# Results for crystals of space group P2_13: mean nearest-neighbour distance and net spin moment per atom

The table below lists the mean nearest-neighbour distance and net spin moment per atom of 6 crystals of space group P2_13, which I calculated with PBE in VASP.

| crystal | mean nearest-neighbour distance (Å) | net moment per atom (μB) |
|---|---|---|
| MnPb | 2.92 | 1.790 |
| MnGa | 2.55 | 1.369 |
| MnGe | 2.42 | 1.002 |
| FeGe | 2.37 | 0.525 |
| MnSi | 2.28 | 0.492 |
| CrSi | 2.31 | 0.208 |

Of all the crystals in the table, MnPb came out with the largest mean nearest-neighbour distance, 2.92 Å, while MnSi came out with the smallest mean nearest-neighbour distance, 2.28 Å. Crystals with a larger mean nearest-neighbour distance mostly had a larger net spin moment per atom as well. CrSi and MnSi did not fit this. The mean nearest-neighbour distance of CrSi was larger (2.31 Å against 2.28 Å), but its net spin moment per atom was smaller, 0.208 μB against 0.492 μB.